## Table of formation energy and band gap for crystals of space group P-4 that contain nitrogen

For 7 crystals of space group P-4 that contain nitrogen, the formation energy and band gap were calculated with PBE using CP2K 2026.2, and the results are collected in the table below. Unlike the other columns, the mean atomic mass requires no calculation, as it is fixed by the formula.

| crystal | mean atomic mass (u) | formation energy (eV/atom) | band gap (eV) |
|---|---|---|---|
| AlGa3As4N8 | 40 | 0.16 | 0.000 |
| Al3Ga3In2N8 | 39 | -0.61 | 1.627 |
| Zn4Si3GeN8 | 33 | -0.65 | 2.767 |
| Al4Ga3InN8 | 34 | -0.83 | 2.277 |
| Y4AlGa3N8 | 44 | -1.02 | 1.962 |
| Al5Ga3N8 | 29 | -1.04 | 3.005 |
| Sc4AlGa3N8 | 33 | -1.15 | 2.538 |

The mean atomic mass and the band gap broadly move in opposite directions: crystals with a higher mean atomic mass mostly show a smaller band gap. For Y4AlGa3N8 and AlGa3As4N8 the pattern is reversed: Y4AlGa3N8 has the higher mean atomic mass (44 u vs 40 u) but the larger band gap (1.962 eV vs 0.000 eV). At 3.005 eV, the band gap of Al5Ga3N8 is the largest in the set. At the other end, AlGa3As4N8 has a band gap of 0.000 eV.